## Films that contain phosphorus: calculated ionisation energy, electron affinity and band gap

The table below lists the ionisation energy, electron affinity and band gap of 6 films that contain phosphorus, all calculated with revPBE in GPAW 26.7.0. Before these calculations, the structures were relaxed with PBE.

```
crystal	crystal structure	film	ionisation energy (eV)	electron affinity (eV)	band gap (eV)
GaP(10-10)	wurtzite	6.7 Å	5.234	3.56	1.7
AlInAsP(11-20)	R3m	6.2 Å	5.186	4.63	0.6
InP(10-10)	wurtzite	14.6 Å	5.078	4.15	0.9
AlGaSbP(11-20)	P3m1	6.2 Å	4.994	4.43	0.6
InBP2(11-20)	R3m	7.4 Å	4.897	4.28	0.6
Ga2SbP(110)	–	9 Å, P at the surface	4.739	4.32	0.4
```

On the whole, the electron affinity was smaller where the band gap was larger, although the tendency was not strict. Comparing AlInAsP(11-20) with Ga2SbP(110) went against the tendency: the band gap of AlInAsP(11-20) was larger (0.6 eV against 0.4 eV), yet its electron affinity was larger (4.63 eV against 4.32 eV). The electron affinity ranged from 3.56 eV for GaP(10-10) to 4.63 eV for AlInAsP(11-20), so these two crystals had the smallest and the largest electron affinity in the set.